**Calculated substitution energy and change in volume per atom across selenium-doped crystals**

The table below lists the substitution energy and change in volume per atom of 11 selenium-doped crystals, all calculated with MACE-MPA-0 in MACE.

| crystal | crystal structure | defect | substitution energy (eV) | change in volume (%) |
|---|---|---|---|---|
| Ga4AsP3 | R-3m | Se-doped, cell of 32 atoms | -0.128 | 0.1 |
| YBi2BrO4 | P4/mmm | Se-doped, cell of 32 atoms | 1.846 | -0.7 |
| Ac2BrClO2 | P4mm | Se-doped, cell of 24 atoms | 2.015 | 1.9 |
| MgZn3O4 | P3m1 | Se-doped, cell of 32 atoms | 3.454 | 4.6 |
| AlInAs2 | P-4m2 | Se-doped, cell of 32 atoms | -0.256 | -0.2 |
| Cs2HfCl6 | Fm-3m | Se-doped, cell of 36 atoms | 2.284 | 2.3 |
| PbO2 | rutile | Se-doped, cell of 24 atoms | 2.307 | 5.7 |
| LaFe4P12 | Im-3 | Se-doped, cell of 34 atoms | 0.622 | 1.0 |
| CuPN2 | I-42d | Se-doped, cell of 40 atoms | 2.940 | 4.3 |
| Si2N2O | Cmc2_1 | Se-doped, cell of 60 atoms | 5.386 | 0.9 |
| Al3Ga4BAs4N4 | P3m1 | Se-doped, cell of 32 atoms | -0.367 | 0.7 |

Where the change in volume per atom is larger, the substitution energy tends to be higher too. With a change in volume per atom of 2.3 %, Se-doped Cs2HfCl6 outranks Se-doped Si2N2O at 0.9 %. Its substitution energy, however, comes out lower: 2.284 eV for Se-doped Cs2HfCl6 against 5.386 eV for Se-doped Si2N2O.

The defect energies apply to neutral defects and count atoms as exchanged with the pure elements.